**Films that contain cadmium: ionisation energy and minimum direct gap**

The table lists the ionisation energy and minimum direct gap of 6 films that contain cadmium, calculated with LDA in PySCF. Structural relaxation preceded these calculations and used r2SCAN.

```
crystal           crystal structure    film  ionisation energy (eV)  minimum direct gap (eV)
In4CdSb4S(11-20)                R3m   9.1 Å                   4.921                     0.85
Cd2SeS(100)                  P4/nmm   8.0 Å                   5.560                     0.63
CdTe(10-10)                wurtzite   4.0 Å                   5.624                     1.81
CdSe(110)               zinc blende  11.0 Å                   5.837                     1.10
Cd2TeSe(11-20)                 P3m1   4.4 Å                   5.942                     2.17
Cd3SeS2(110)                 Cmc2_1  18.8 Å                   5.991                     1.11
```

The ionisation energy and the minimum direct gap mostly rise together across the table. One exception is Cd2SeS(100). It has a higher ionisation energy than In4CdSb4S(11-20), 5.560 eV against 4.921 eV, but a smaller minimum direct gap, 0.63 eV against 0.85 eV. The largest minimum direct gap is found for Cd2TeSe(11-20) and the smallest for Cd2SeS(100), with 2.17 eV and 0.63 eV.